The table lists the distance to the site's neighbours and change in volume per atom of 10 point defects in crystals that contain selenium, calculated with PET-OMAD-S+D3(BJ) in UPET.

```
crystal     crystal structure                                            defect  mean distance to neighbours (Å)  change in volume (%)
Cd2TeSe                   R3m                        As-doped, cell of 28 atoms                           2.5335                -1.546
Cu2ZnSnSe4                I-4                        Al-doped, cell of 32 atoms                           2.4106                 2.326
Ga2TeSe                P6_3mc  25% Sb, +0.8% biaxial strain in the (0001) plane                           2.6502                -0.201
Bi4Se3                   R-3m                        Pb-doped, cell of 28 atoms                           3.0015                 0.031
Sb4Te3Se3                 P-1                         P-doped, cell of 30 atoms                           2.8281                -1.539
HfSe2               CdI2 type   12.5% P, −3% biaxial strain in the (0001) plane                           2.5293                -1.312
Sb2Te2Se                 C2/m                         I-doped, cell of 30 atoms                           3.2205                 1.056
MoSeS                    P3m1                        Bi-doped, cell of 36 atoms                           2.8495                 1.012
WMoSe2S2                P-6m2                        Sb-doped, cell of 24 atoms                           2.7211                 2.572
ZnCdSeS                   R3m                        Te-doped, cell of 28 atoms                           2.6270                 1.518
```

The distance to the site's neighbours is largest for I-doped Sb2Te2Se and smallest for Al-doped Cu2ZnSnSe4, at 3.2205 Å and 2.4106 Å. No clear link between change in volume per atom and distance to the site's neighbours appears in these data.